Calculations with PBEsol in VASP 6.6.1 yield the volume per atom, degree of spin polarisation near the Fermi level, density and net spin moment per atom of the 7 crystals that contain titanium in the table.

| crystal | volume per atom (Å³) | degree of spin polarisation (%) | density (g/cm³) | net moment per atom (μB) |
|---|---|---|---|---|
| KTiPI (R3m) | 25.91 | 92.38 | 3.92 | 0.2 |
| SrEuTi2O6 (I-42m) | 11.67 | 86.95 | 6.14 | 0.7 |
| TiFeCoNi (Pmm2) | 11.71 | 56.17 | 7.85 | 0.8 |
| TiCuBi (P6_3/mmc) | 17.82 | 5.67 | 9.95 | 0.3 |
| Ti3Mn3InP (Amm2) | 13.52 | 17.15 | 6.97 | 0.1 |
| CaTi3O6 (P4/mmm) | 11.14 | 72.48 | 4.17 | 0.2 |
| TiV2RuO6 (R3) | 9.92 | 72.32 | 5.81 | 0.4 |

The density of TiCuBi, 9.95 g/cm³, is the highest in the table, and that of KTiPI, 3.92 g/cm³, is the lowest. The density and the degree of spin polarisation near the Fermi level tend to move in opposite directions across the table. An exception is SrEuTi2O6: its density is higher than that of CaTi3O6 (6.14 g/cm³ against 4.17 g/cm³), yet its degree of spin polarisation near the Fermi level is higher (86.95 % against 72.48 %). For the 3 crystals that contain oxygen, the density averages 5.37 g/cm³. The remaining crystals average 7.17 g/cm³.